Calculated distance to the site's neighbours and change in volume per atom of point defects in crystals that contain platinum

The table lists the distance to the site's neighbours and change in volume per atom of 8 point defects in crystals that contain platinum, calculated with PBEsol in Quantum ESPRESSO.

| crystal | crystal structure | defect | mean distance to neighbours (Å) | change in volume (%) |
|---|---|---|---|---|
| Al4CuPt | R-3m | Sn-doped, cell of 24 atoms | 2.8137 | 1.865 |
| PtSb2 | Pa-3 | 12.5% Pb | 2.7887 | 1.507 |
| Ti2Ga2PtRh | P-6m2 | 25% Nb | 2.8321 | 0.887 |
| Pt3Ru5 | C2 | 16.7% Au | 2.7484 | 0.838 |
| Fe2NiPt | P4/mmm | 25% Co | 2.5766 | 0.003 |
| PtBi2 | P31m | 5.56% Pb | 2.7940 | -0.092 |
| ZrPtSi | Pnma | 25% Ir | 2.4534 | -0.458 |
| Cu5Pt | P-3m1 | 20% Fe | 2.5276 | -1.931 |

Ti2Ga2PtRh with 25% Nb has the largest distance to the site's neighbours in the table, 2.8321 Å. The smallest is that of ZrPtSi with 25% Ir, 2.4534 Å. Crystals with a larger distance to the site's neighbours tend to have a larger change in volume per atom. An exception is PtBi2 with 5.56% Pb: its distance to the site's neighbours is larger than that of Pt3Ru5 with 16.7% Au (2.7940 Å against 2.7484 Å), yet its change in volume per atom is smaller (-0.092 % against 0.838 %).